# Electron affinity and minimum direct gap for a set of films with (100) faces

Using PBE+D3 as implemented in CP2K 2026.2, the electron affinity and minimum direct gap of 10 films with (100) faces were calculated. The results are shown below. Before these calculations, the structures were relaxed with PBE.

| crystal | crystal structure | film | electron affinity (eV) | minimum direct gap (eV) |
|---|---|---|---|---|
| CsLiBr2(100) | P4/nmm | 10.5 Å | 1.8 | 4.19 |
| CaH2(100) | Pnma | 5.9 Å | 2.4 | 3.36 |
| Si2CN4(100) | Aea2 | 8.3 Å | 3.1 | 3.69 |
| MgZnO2(100) | Pmn2_1 | 6.6 Å | 3.7 | 2.19 |
| Mg3Zn2O5(100) | C2/m | 17.5 Å | 4.0 | 0.29 |
| Al2Ga2InSb5(100) | Imm2 | 6.7 Å | 4.5 | 0.42 |
| InHO2(100) | Pmn2_1 | 10.0 Å | 5.0 | 1.55 |
| SnSiO4(100) | P-42_1m | 9.1 Å | 5.7 | 1.76 |
| GeO2(100) | Pbcn | 4.4 Å | 5.9 | 2.05 |
| SnO2(100) | I4/m | 5.4 Å | 7.0 | 0.37 |

The minimum direct gap and the electron affinity tend to move in opposite directions: a larger minimum direct gap usually comes with a smaller electron affinity. Not every pair follows the pattern. For GeO2(100) and Mg3Zn2O5(100), the minimum direct gaps are 2.05 eV and 0.29 eV, so GeO2(100) has the larger minimum direct gap, yet the electron affinities are 5.9 eV and 4.0 eV, and the electron affinity of GeO2(100) is the larger one. Likewise, SnSiO4(100) has a larger minimum direct gap than Al2Ga2InSb5(100) (1.76 eV and 0.42 eV), and yet the electron affinity of SnSiO4(100), 5.7 eV, is larger than that of Al2Ga2InSb5(100), 4.5 eV. SnO2(100) shows the largest electron affinity in the table (7.0 eV), while the smallest belongs to CsLiBr2(100) (1.8 eV).